# Calculated mean nearest-neighbour distance, maximum zone-centre phonon frequency without LO shift and minimum optical phonon frequency of crystals of two elements

This table holds 16 crystals of two elements. Its columns give the mean nearest-neighbour distance, maximum zone-centre phonon frequency without LO shift and minimum optical phonon frequency. All values came from PET-OMat-S+D3(BJ) calculations in UPET.

| crystal | structure | mean nearest-neighbour distance (Å) | max. phonon at Γ, no LO shift (cm⁻¹) | min. optical phonon at Γ (cm⁻¹) |
|---|---|---|---|---|
| BaSe3 | P4/mbm | 2.8608 | 173.8 | -89.74 |
| In2Te3 | Cmc2_1 | 2.8349 | 181.2 | 24.84 |
| Sb2S3 | Pnma | 2.5463 | 324.2 | 27.51 |
| MoS2 | P6_3/mmc | 2.3973 | 462.2 | 27.72 |
| CdSe | wurtzite | 2.6519 | 186.2 | 31.93 |
| Bi2Te3 | R-3m | 3.1026 | 144.8 | 37.91 |
| HgF | I4/mmm | 2.1851 | 327.4 | 39.90 |
| In2S3 | Cmc2_1 | 2.4923 | 345.5 | 41.84 |
| InS | R3m | 2.5356 | 287.4 | 44.26 |
| As2Se3 | C2/m | 2.5180 | 245.8 | 57.96 |
| MgI2 | R-3m | 2.9107 | 268.1 | 66.64 |
| ScCl3 | R-3 | 2.4919 | 349.5 | 79.30 |
| Ga2O3 | R3m | 1.9596 | 682.0 | 123.61 |
| Al2O3 | R3m | 1.8709 | 857.4 | 226.69 |
| SiC | wurtzite | 1.8793 | 834.2 | 258.86 |
| PtS2 | CdI2 type | 2.3912 | 340.3 | 290.80 |

- The mean nearest-neighbour distance was largest for Bi2Te3 (3.1026 Å) and smallest for Al2O3 (1.8709 Å).
- We saw a tendency in the table. Where the maximum zone-centre phonon frequency without LO shift was higher, the mean nearest-neighbour distance was mostly smaller.
- ScCl3 went against this. Its maximum zone-centre phonon frequency without LO shift was higher than that of HgF (349.5 cm⁻¹ against 327.4 cm⁻¹). Yet its mean nearest-neighbour distance was larger: 2.4919 Å against 2.1851 Å.
- Likewise, Sb2S3 did not follow the pattern when set against As2Se3. Its maximum zone-centre phonon frequency without LO shift was higher: 324.2 cm⁻¹ compared with 245.8 cm⁻¹. Its mean nearest-neighbour distance was nevertheless larger: 2.5463 Å compared with 2.5180 Å.

In the table, a negative frequency stood for an imaginary one. An imaginary frequency meant that the structure was not stable in this form.